The table below lists effective hole mass and volume per atom for 7 crystals of space group P4/mmm that contain oxygen, calculated with TPSS in VASP 6.6.1.

```
crystal     hole mass (mₑ)  volume per atom (Å³)
Sr2TiPbO6             0.55                 13.91
LaLuAl2O6             0.84                 10.21
Sr3Hf2SnO9            1.32                 13.95
Sr3Zr2SnO9            1.35                 14.21
Cs2CaV4O12            2.72                 18.21
Cs2SrV4O12            2.81                 19.17
Cs2BaV4O12            2.95                 20.32
```

The volume per atom ranges from 10.21 Å³ for LaLuAl2O6 to 20.32 Å³ for Cs2BaV4O12. As a tendency, the crystals whose effective hole mass is larger also show a larger volume per atom. LaLuAl2O6 and Sr2TiPbO6 do not follow the tendency. The effective hole mass is 0.84 mₑ for LaLuAl2O6 and 0.55 mₑ for Sr2TiPbO6, so larger for LaLuAl2O6, while the volume per atom of LaLuAl2O6 (10.21 Å³) is smaller than that of Sr2TiPbO6 (13.91 Å³). The volume per atom grows at each step of the series Cs2CaV4O12 18.21 Å³, Cs2SrV4O12 19.17 Å³, Cs2BaV4O12 20.32 Å³, in which one element descends its group.

Calculations of this kind do not show whether all of these crystals can be made, and some of them exist only on paper.